The following table gathers the minimum direct gap and volume per atom of 16 crystals of two elements. All values come from calculations with rev-vdW-DF2, carried out in Quantum ESPRESSO.

```json
[
  {"crystal": "InSe (P-6m2)", "minimum direct gap (eV)": 0.17, "volume per atom (Å³)": 29.903},
  {"crystal": "GaSe (R-3m)", "minimum direct gap (eV)": 0.52, "volume per atom (Å³)": 25.005},
  {"crystal": "GeTe (Cmcm)", "minimum direct gap (eV)": 0.63, "volume per atom (Å³)": 30.713},
  {"crystal": "ZnTe (R-3m)", "minimum direct gap (eV)": 0.76, "volume per atom (Å³)": 27.785},
  {"crystal": "HgCl2 (P4_2/nmc)", "minimum direct gap (eV)": 1.48, "volume per atom (Å³)": 28.000},
  {"crystal": "InI3 (P2_1/c)", "minimum direct gap (eV)": 1.87, "volume per atom (Å³)": 43.482},
  {"crystal": "HgBr2 (Cmc2_1)", "minimum direct gap (eV)": 2.15, "volume per atom (Å³)": 32.632},
  {"crystal": "SnBr4 (P2_1/c)", "minimum direct gap (eV)": 2.21, "volume per atom (Å³)": 36.434},
  {"crystal": "HgCl2 (Cmc2_1)", "minimum direct gap (eV)": 2.80, "volume per atom (Å³)": 28.804},
  {"crystal": "MgC2 (rutile)", "minimum direct gap (eV)": 2.89, "volume per atom (Å³)": 12.756},
  {"crystal": "BSe (P-3m1)", "minimum direct gap (eV)": 2.96, "volume per atom (Å³)": 16.436},
  {"crystal": "AlN (zinc blende)", "minimum direct gap (eV)": 4.02, "volume per atom (Å³)": 10.627},
  {"crystal": "NaBr (rock salt)", "minimum direct gap (eV)": 4.09, "volume per atom (Å³)": 26.520},
  {"crystal": "P2O3 (Fd-3m)", "minimum direct gap (eV)": 4.14, "volume per atom (Å³)": 16.840},
  {"crystal": "BN (rock salt)", "minimum direct gap (eV)": 5.90, "volume per atom (Å³)": 5.383},
  {"crystal": "SiO2 (CdI2 type)", "minimum direct gap (eV)": 6.26, "volume per atom (Å³)": 9.547}
]
```

On the whole, crystals with a larger volume per atom tend to have a smaller minimum direct gap, although the trend is not without exceptions. The tendency does not hold for SnBr4 and GaSe. With a larger volume per atom (36.434 Å³ against 25.005 Å³), SnBr4 still has a larger minimum direct gap (2.21 eV against 0.52 eV).

Of the crystals in the table, SiO2 has the largest minimum direct gap, 6.26 eV, and InSe the smallest, 0.17 eV. Splitting the table into the 3 crystals that contain selenium and those that do not, we find mean values of the minimum direct gap of 1.22 eV and 3.02 eV respectively.